### Tabulated longitudinal speed of sound and formation energy of crystals that contain niobium

This memo reports the longitudinal speed of sound and formation energy of 7 crystals that contain niobium. All values were calculated with PET-MAD-S 1.6 using UPET 0.3.1.

```
crystal,structure,longitudinal speed of sound (km/s),formation energy (eV/atom)
NbAu3,P4/mmm,3.4,-0.111
Nb2W3,Fmmm,4.5,-0.037
TaNbMo2,Heusler,4.7,-0.154
NbV5Sn2,P-4m2,5.3,-0.098
NbMo2N3,P6_3/mmc,7.8,-0.727
NbC,NiAs type,8.1,-0.619
NbV2CN2,Amm2,8.1,-0.815
```

A tendency is apparent: where the longitudinal speed of sound is higher, the formation energy is usually lower. This does not hold for Nb2W3 and NbAu3. The longitudinal speed of sound is 4.5 km/s for Nb2W3 and 3.4 km/s for NbAu3, whereas the formation energy is -0.037 eV/atom for Nb2W3 and -0.111 eV/atom for NbAu3, so that the formation energy of Nb2W3 is higher.